## Calculated density, volume per atom and formation energy for crystals of four elements

The table below lists density, volume per atom and formation energy for 7 crystals of four elements, calculated with vdW-DF-cx in VASP 6.6.1.

| crystal | structure | density (g/cm³) | volume per atom (Å³) | formation energy (eV/atom) |
|---|---|---|---|---|
| Fe2Co2Ni7Cu | P-4m2 | 9.2 | 10.64 | -0.02 |
| MnFe2Co2Ni7 | P-4m2 | 9.0 | 10.73 | -0.05 |
| NbV3W2C3 | R3 | 10.2 | 11.80 | -0.39 |
| AlIn2BN4 | P3m1 | 5.7 | 11.83 | -0.29 |
| Nb2V3WC3 | R3 | 8.5 | 12.09 | -0.43 |
| NiPtRhRu | Pmmm | 14.4 | 13.24 | 0.08 |
| CoNi2Mo2Si4 | P3m1 | 6.4 | 13.86 | -0.11 |

Among these crystals the volume per atom is largest for CoNi2Mo2Si4 (13.86 Å³) and smallest for Fe2Co2Ni7Cu (10.64 Å³). In this table the volume per atom and the density show no clear relation. Density is the mean atomic mass divided by the volume per atom. With the mass in u and the volume in Å³, multiplying by 1.6605 gives the density in g/cm³. Although NbV3W2C3 and AlIn2BN4 are close in volume per atom, at 11.80 Å³ and 11.83 Å³, their density is 10.2 g/cm³ and 5.7 g/cm³ respectively.